Debye temperature, shear modulus and minimum optical phonon frequency across a set of crystals that contain barium

For 19 crystals that contain barium, we collect here the Debye temperature, shear modulus and minimum optical phonon frequency as calculated with CHGNet 0.3.0 using the chgnet package.

| crystal | structure | elastic Debye temperature (K) | shear modulus (GPa) | min. optical phonon at Γ (cm⁻¹) |
|---|---|---|---|---|
| BaSrHf2O6 | P4/mmm | 435.94 | 79.58 | 53.30 |
| BaZrO3 | cubic perovskite | 454.93 | 69.09 | 106.84 |
| Ba2TaFeO6 | P4/mmm | 414.71 | 65.59 | -27.91 |
| Ba2NbFeO6 | P4/mmm | 438.55 | 62.32 | -142.05 |
| Ba2VFeO6 | P4/mmm | 449.67 | 61.56 | -272.36 |
| BaCoCO2 | P4/mmm | 430.89 | 56.76 | -501.42 |
| Ba2NbFeO6 | Amm2 | 413.50 | 55.29 | 73.20 |
| BaSnO3 | cubic perovskite | 379.90 | 53.75 | 71.90 |
| Ba2VBiO6 | P4/mmm | 364.72 | 50.83 | -261.19 |
| Ba2VNiO6 | P4/mmm | 406.86 | 50.54 | -264.61 |
| BaHfSO2 | P4/mmm | 328.36 | 46.53 | -95.51 |
| Ba2TaRuO6 | Fm-3m | 326.36 | 42.74 | -35.04 |
| Ba2SnO4 | I4/mmm | 323.96 | 39.89 | 80.61 |
| BaSnSO2 | P4/mmm | 320.27 | 36.83 | -166.92 |
| Ba2BiSbO6 | P4/mmm | 295.28 | 35.26 | -193.99 |
| BaZrFe2O6 | R3 | 352.92 | 34.17 | 101.14 |
| BaCaMn2O6 | P4/mmm | 311.94 | 23.84 | -96.87 |
| Ba2Fe2H2Se2O | I4/mmm | 227.92 | 17.96 | -38.22 |
| Ba4FeNiO8 | Pc | 220.56 | 15.69 | 35.79 |

Of all entries, BaSrHf2O6 shows the highest shear modulus, 79.58 GPa, and Ba4FeNiO8 the lowest, 15.69 GPa. There is a general trend for the Debye temperature to be higher where the shear modulus is higher. Not every crystal follows this pattern. Compare Ba2SnO4 and BaZrFe2O6, whose shear modulus values are 39.89 GPa and 34.17 GPa, respectively. Although the shear modulus of Ba2SnO4 is higher, its Debye temperature (323.96 K) is lower than that of BaZrFe2O6 (352.92 K). When a single element is replaced by the next heavier member of its group, the shear modulus increases each time (Ba2VFeO6 61.56 GPa, Ba2NbFeO6 (P4/mmm) 62.32 GPa, Ba2TaFeO6 65.59 GPa).

The phonon frequencies below follow the usual convention, with imaginary frequencies written as negative numbers. A structure with such a value is not stable in the form shown.